How films with (110) faces compare in ionisation energy, minimum direct gap and electron affinity

Quantum ESPRESSO 7.5 calculations at the PBEsol level supplied the ionisation energy, minimum direct gap and electron affinity of the 11 films with (110) faces collected here.

| crystal | crystal structure | film | ionisation energy (eV) | minimum direct gap (eV) | electron affinity (eV) |
|---|---|---|---|---|---|
| NaBr(110) | rock salt | 10.5 Å | 5.9 | 3.621 | 2.29 |
| YSc4N5(110) | I4/m | 5.1 Å | 3.9 | 1.242 | 2.84 |
| CsBrF(110) | I4/mmm | 12.1 Å | 5.7 | 2.624 | 3.07 |
| Si(110) | C2/m | 6.5 Å, H-capped | 5.2 | 2.293 | 3.12 |
| MgSe(110) | zinc blende | 6.3 Å | 6.0 | 2.723 | 3.36 |
| Al2O3(110) | C2/m | 5.7 Å | 7.3 | 4.122 | 3.40 |
| Cs2SnCl6(110) | Fm-3m | 3.7 Å | 7.0 | 3.127 | 3.88 |
| InCuTe2(110) | I-42d | 8.7 Å | 4.7 | 0.780 | 3.97 |
| InP(110) | – | 10 Å, P at the surface | 5.2 | 1.116 | 4.19 |
| InAlN2(110) | I-42d | 8.3 Å | 5.3 | 0.990 | 4.39 |
| CdO(110) | – | 9 Å, Cd at the surface | 5.7 | 0.489 | 5.25 |

CdO(110) has the smallest minimum direct gap in the set, 0.489 eV, while that of Al2O3(110) is the largest, at 4.122 eV. Crystals with a higher ionisation energy tend to have a larger minimum direct gap as well. CdO(110) and YSc4N5(110) do not fit the pattern. The ionisation energy of CdO(110), 5.7 eV, is higher than that of YSc4N5(110), 3.9 eV, but its minimum direct gap is smaller: 0.489 eV versus 1.242 eV. The 3 crystals that contain indium have a mean minimum direct gap of 0.962 eV, against 2.530 eV for the rest.